The following 11 crystals that contain barium are listed with their net spin moment per atom and volume per atom, as calculated in VASP 6.6.1 with PBE+U. The column of mean atomic mass follows directly from each formula.

| crystal | structure | net moment per atom (μB) | volume per atom (Å³) | mean atomic mass (u) |
|---|---|---|---|---|
| Ba3Cr3B2O12 | P-62m | 0.30 | 12.7 | 39.08 |
| BaTa2V2O11 | R-3m | 0.00 | 16.3 | 48.57 |
| Ba2VMnO6 | Fm-3m | 0.40 | 12.9 | 47.65 |
| Ba3FeNiO6 | R-3c | 0.36 | 15.1 | 56.59 |
| Ba5Fe4CO13 | Pm | 0.00 | 14.7 | 49.13 |
| BaV2O4 | Pca2_1 | 0.00 | 13.8 | 43.32 |
| Ba3Mn2RuO9 | Cm | 0.13 | 14.1 | 51.13 |
| Ba3FeRu2O9 | P6_3/mmc | 0.53 | 13.6 | 54.26 |
| BaMn4Cr3O12 | R-3 | 1.20 | 10.9 | 35.25 |
| BaHfNi2O6 | R-3c | 0.20 | 15.0 | 52.92 |
| Ba3CoO4F | I4/mcm | 0.00 | 17.3 | 61.55 |

- Volume per atom and net spin moment per atom tend to move in opposite directions: where volume per atom is larger, net spin moment per atom is mostly smaller.
- Against the tendency: volume per atom 15.1 Å³ for Ba3FeNiO6 and 13.8 Å³ for BaV2O4, net spin moment per atom 0.36 μB and 0.00 μB. The net spin moment per atom of Ba3FeNiO6 is thus larger despite its larger volume per atom.
- For BaV2O4 and Ba3FeRu2O9, volume per atom is almost the same (13.8 Å³, 13.6 Å³), while net spin moment per atom is clearly not (0.00 μB, 0.53 μB).
- Of the crystals listed, 3 contain manganese. Their mean net spin moment per atom is 0.58 μB, against 0.17 μB for the others.